### Comparing volume per atom and formation energy across crystals of space group Cm

We used GPAW 26.7.0 with PBEsol to calculate the volume per atom and formation energy of 18 crystals of space group Cm. The table shows what came out. We did not need any calculation for the mean atomic mass, because it comes straight from the formula.

| crystal | volume per atom (Å³) | formation energy (eV/atom) | mean atomic mass (u) |
|---|---|---|---|
| In3SbTe3Se3 | 28.39 | −0.309 | 108.6 |
| Al4SbAs3 | 24.40 | −0.333 | 56.8 |
| K3Na3Au6As4 | 24.96 | −0.383 | 104.2 |
| MnCdSe2 | 25.70 | −0.393 | 81.3 |
| In7As3P4 | 26.42 | −0.211 | 82.3 |
| LuY2ScO6 | 13.82 | −3.526 | 49.4 |
| Si5GeC4 | 11.95 | 0.026 | 26.1 |
| ScNbGe2Te8 | 27.55 | −0.402 | 108.7 |
| ZnCdSe2 | 25.07 | −0.599 | 83.9 |
| W4Si5Ge3 | 13.98 | −0.268 | 91.1 |
| Ca2Ge2Te3Se3 | 27.69 | −0.652 | 84.5 |
| Ge2BiSbTeSe4 | 26.56 | −0.211 | 102.2 |
| Sn3TeSeS | 26.76 | −0.385 | 99.1 |
| Mg2Zn3CdO6 | 12.45 | −1.764 | 37.8 |
| Ti3TaSi8 | 14.15 | −0.594 | 45.8 |
| SiSn3Pb2 | 33.67 | 0.188 | 133.1 |
| ZrCu | 16.88 | −0.153 | 77.4 |
| Si4Ge4Sn3Pb | 25.74 | 0.128 | 80.5 |

Crystals with a larger volume per atom mostly also have a higher mean atomic mass. One case that goes against this is Si4Ge4Sn3Pb compared with W4Si5Ge3. With a volume per atom of 25.74 Å³ against 13.98 Å³, Si4Ge4Sn3Pb has the larger volume per atom, but its mean atomic mass of 80.5 u is lower than the 91.1 u of W4Si5Ge3. We split the table into the 3 crystals that contain tin and the others. The mean volume per atom is 28.72 Å³ for the first group and 21.33 Å³ for the second. W4Si5Ge3 and Ti3TaSi8 have nearly the same volume per atom (13.98 Å³ and 14.15 Å³), but their mean atomic masses are clearly different (91.1 u and 45.8 u). The volume per atom ranges from 11.95 Å³ for Si5GeC4 up to 33.67 Å³ for SiSn3Pb2.